## Density of states near the Fermi level and work function of films that contain carbon

This section reports calculated density of states near the Fermi level and work function for 12 films that contain carbon. All values come from PBEsol calculations carried out in GPAW.

| crystal | crystal structure | film | DOS within 0.2 eV of the Fermi level (states/eV per atom) | work function (eV) |
|---|---|---|---|---|
| Ta2C(11-20) | R-3m | 6.2 Å | 0.896 | 3.95 |
| WSiC2(010) | Pmn2_1 | 13.3 Å | 0.766 | 4.39 |
| Nb2C(10-10) | CdI2 type | 13.5 Å | 0.645 | 3.31 |
| Ti2VC3(001) | Immm | 4.5 Å | 0.541 | 3.83 |
| TiTaCN(11-20) | R3m | 4.6 Å | 0.471 | 3.95 |
| Zr2CO(110) | P4/mmm | 4.6 Å | 0.435 | 2.65 |
| HfC(110) | rock salt | 8.1 Å | 0.409 | 3.80 |
| MoC(110) | zinc blende | 4.9 Å | 0.386 | 4.80 |
| TaNb2C3(10-10) | P-3m1 | 10.9 Å | 0.382 | 4.11 |
| TaC(110) | – | 8 Å, Ta at the surface | 0.350 | 4.21 |
| Si3C(11-20) | R3m | 6.8 Å | 0.335 | 4.81 |
| GePb3C2(11-20) | P3m1 | 5.9 Å | 0.227 | 3.65 |

The work function ranges from 2.65 eV for Zr2CO(110) up to 4.81 eV for Si3C(11-20). Within this set, knowing the work function of a crystal says little about its density of states near the Fermi level.